The table lists the minimum direct gap and formation energy of 13 crystals of space group I-4m2, as calculated with PBEsol in the unnamed plane-wave code.

```
crystal	minimum direct gap (eV)	formation energy (eV/atom)
Al2CuAsSe2	0.676	-0.5337
YSc2InN4	0.682	-1.3891
TaSbO4	1.911	-2.1137
AlGa2In2P5	1.323	-0.3439
ZrHfGe2O8	4.234	-2.6266
Mg2Zn2CdS5	2.042	-1.0156
YTaSi2O8	3.658	-3.0409
YAl2InN4	1.118	-0.8794
Be4CdTe5	1.639	-0.3245
Zn3Hg2SeS4	0.315	-0.5504
LaTaO4	3.010	-3.1552
Li2ScInO4	3.365	-2.4028
TiSnO4	2.739	-2.3604
```

In general, the minimum direct gap is smaller where the formation energy is higher. One exception is given by Be4CdTe5 and YSc2InN4, with values of formation energy of -0.3245 eV/atom and -1.3891 eV/atom and values of minimum direct gap of 1.639 eV and 0.682 eV. Here the crystal with the higher formation energy, Be4CdTe5, has the larger minimum direct gap. A further exception is given by AlGa2In2P5 and Zn3Hg2SeS4: the formation energy of AlGa2In2P5 is higher (-0.3439 eV/atom against -0.5504 eV/atom), yet its minimum direct gap is larger (1.323 eV against 0.315 eV). The formation energy ranges from -3.1552 eV/atom for LaTaO4 to -0.3245 eV/atom for Be4CdTe5.